**Computed Poisson's ratio and volume per atom for crystals that contain lanthanum**

The table that follows reports the Poisson's ratio and volume per atom of 11 crystals that contain lanthanum, each calculated with SevenNet-l3i5 in SevenNet.

| crystal | Poisson's ratio | volume per atom (Å³) |
|---|---|---|
| La3InO (Pm-3m) | 0.3730 | 26.8 |
| La2YScBe4O10 (P1) | 0.2000 | 11.1 |
| LaScSi2O7 (C2) | 0.3153 | 13.1 |
| LaYSi2O7 (C2/c) | 0.3447 | 14.2 |
| La3AlO6 (R32) | 0.3317 | 15.6 |
| La3Al2GaO9 (P-3m1) | 0.2622 | 11.4 |
| La9Pd5Pt (P1) | 0.4530 | 28.3 |
| LaSc2S3 (Immm) | 0.3374 | 20.3 |
| LaYAl6 (P-6m2) | 0.3840 | 21.0 |
| La3Al2RuO9 (P4/mmm) | 0.3417 | 11.7 |
| LaAl2Cu3O6 (C2/m) | 0.3234 | 12.4 |

In general, the Poisson's ratio is higher where the volume per atom is larger, although the trend is not strict. Compare LaScSi2O7 with La3Al2RuO9. The volume per atom is larger for LaScSi2O7 (13.1 Å³ against 11.7 Å³), but the Poisson's ratio of LaScSi2O7 is lower (0.3153 against 0.3417). Of the entries, 8 crystals contain oxygen, and their mean volume per atom is 14.5 Å³, whereas the remaining crystals average 23.2 Å³.